The 8 crystals of space group P6/mmm that contain copper in the table are listed with their density and lattice parameter a. These were obtained from calculations with PBE in SIESTA. Unlike the other columns, the mean atomic mass is fixed by the chemical formula.

\begin{tabular}{lrrr}
\hline
crystal & mean atomic mass (u) & density (g/cm³) & a (Å) \\
\hline
LaCu3Sn2 & 94.49 & 7.6 & 5.832 \\
LaCu5 & 76.11 & 8.0 & 5.159 \\
CaCu5 & 59.63 & 6.5 & 5.128 \\
SrScCu10 & 64.00 & 7.0 & 5.064 \\
NaCu2 & 50.03 & 5.4 & 4.539 \\
LaCu2 & 88.67 & 7.1 & 4.323 \\
MgCu2 & 50.47 & 5.8 & 4.263 \\
LiCu2 & 44.68 & 5.9 & 4.214 \\
\hline
\end{tabular}

The mean atomic mass and the density tend to rise together. An exception: LaCu3Sn2, with a higher mean atomic mass than LaCu5 (94.49 u against 76.11 u), has a density of 7.6 g/cm³, which is lower than the 8.0 g/cm³ of LaCu5. The lower density of LaCu3Sn2 comes from the room its atoms occupy (20.6 Å³ per atom, against 15.9 Å³ for LaCu5). Its mean atomic mass is higher, but density is mean atomic mass divided by volume per atom, and here the volume ratio is the greater.